## Calculated elastic constant C13, volume per atom, elastic constant C33 and transverse speed of sound of crystals that contain tantalum

Calculated elastic constant C13, volume per atom, elastic constant C33 and transverse speed of sound are tabulated for 11 crystals that contain tantalum. Calculations were done with PET-OMAD-S in UPET 0.3.1.

```
crystal	structure	C13 (GPa)	volume per atom (Å³)	C33 (GPa)	transverse speed of sound (km/s)
ZrTa2MoC2	P3m1	128	13.85	371.9	2.60
Ta2Co	I4/mcm	146	15.06	306.4	2.13
TaMo3N4	P-3m1	214	10.00	698.2	4.28
TiTa2MoC2	P3m1	131	13.00	379.7	2.78
TaNbC2	P4/nmm	132	10.99	603.7	3.62
Ta3W2C5	I4/mmm	174	10.68	597.2	3.13
TaSi2C3	I-4m2	151	11.60	335.8	3.54
TiTaNbAl5	P4/mmm	74	15.99	205.9	3.44
Ti2Ta3Si2C3	R3m	152	12.81	314.0	2.22
Hf4Ta2CN5	P-3m1	148	11.16	475.8	3.20
TaGeSnC	P3m1	80	17.96	250.4	1.73
```

A tendency is seen: as the volume per atom rises, the transverse speed of sound mostly falls. Compare TiTaNbAl5 (volume per atom 15.99 Å³, transverse speed of sound 3.44 km/s) with Ti2Ta3Si2C3 (volume per atom 12.81 Å³, transverse speed of sound 2.22 km/s). TiTaNbAl5 has the larger volume per atom, yet the higher transverse speed of sound. The highest transverse speed of sound is found for TaMo3N4 (4.28 km/s), the lowest for TaGeSnC (1.73 km/s).